Computed maximum atomic spin moment and maximum atomic orbital moment of crystals of four elements

For 9 crystals of four elements, the table gives maximum atomic spin moment and maximum atomic orbital moment. The values come from r2SCAN+SOC calculations run in VASP. Before these calculations, all structures had been relaxed with r2SCAN. Only the mean atomic mass is not calculated. It is fixed by the formula.

```
crystal              max. spin moment of an atom (μB)  max. orbital moment of an atom (μB)  mean atomic mass (u)
BaFe2SnO6 (P4/mmm)                               3.40                                0.019                    46
Ca2LiRuO6 (I4/m)                                 0.73                                0.082                    28
Sr2ZrRuO6 (I4/m)                                 1.46                                0.076                    46
Ba2TaFeO6 (P4/mmm)                               3.98                                0.035                    61
Sr2CaRuO6 (I4/m)                                 1.41                                0.030                    41
MnCoPtGe (F-43m)                                 3.87                                0.039                    95
Mn2AlCo4Ge (P4/mmm)                              3.11                                0.015                    56
Ba2WMoO6 (Fm-3m)                                 1.93                                0.070                    65
MnCoIrGe (F-43m)                                 3.52                                0.045                    95
```

On the whole, mean atomic mass follows maximum atomic spin moment: where the maximum atomic spin moment is larger, the mean atomic mass tends to be higher. Compare BaFe2SnO6 with Ba2WMoO6. BaFe2SnO6 has the larger maximum atomic spin moment, 3.40 μB against 1.93 μB, and still its mean atomic mass of 46 u is lower than the 65 u of Ba2WMoO6.

Ba2TaFeO6 and MnCoIrGe are another exception. Ba2TaFeO6 has the larger maximum atomic spin moment (3.98 μB against 3.52 μB), yet its mean atomic mass is lower, at 61 u compared with 95 u. The mean maximum atomic spin moment is 1.20 μB among the 3 crystals that contain ruthenium and 3.30 μB among the others.